**Calculated values for crystals of the NiAs type: Fermi velocity, c-axis product of resistivity and mean free path and c-axis Drude plasma energy**

For 11 crystals of the NiAs type, the Fermi velocity, c-axis product of resistivity and mean free path and c-axis Drude plasma energy were computed with VASP using PBE. The values are collected in the table below.

| crystal | mean Fermi velocity (×10⁵ m/s) | c-axis product of resistivity and mean free path (×10⁻¹⁶ Ω m²) | c-axis Drude plasma energy (eV) |
|---|---|---|---|
| AuHg | 11.50 | 19.438 | 5.59 |
| LiAu | 7.85 | 8.027 | 8.35 |
| PtPb | 7.50 | 13.727 | 5.23 |
| MnPd | 4.84 | 7.362 | 6.04 |
| NbC | 4.14 | 5.226 | 7.21 |
| FePd | 3.54 | 13.352 | 4.98 |
| CoCu | 3.18 | 8.631 | 5.70 |
| CoIr | 3.13 | 4.908 | 5.79 |
| CuRh | 2.83 | 7.305 | 3.90 |
| VP | 2.30 | 12.809 | 3.48 |
| VAs | 2.06 | 17.264 | 2.80 |

Within this set, AuHg shows the highest Fermi velocity and VAs the lowest. Broadly speaking, Fermi velocity and c-axis Drude plasma energy move together: the crystals whose Fermi velocity is higher mostly show a higher c-axis Drude plasma energy. The tendency is not without exceptions. Thus AuHg has a higher Fermi velocity than NbC (11.50 ×10⁵ m/s against 4.14 ×10⁵ m/s), yet its c-axis Drude plasma energy is lower: 5.59 eV compared with 7.21 eV.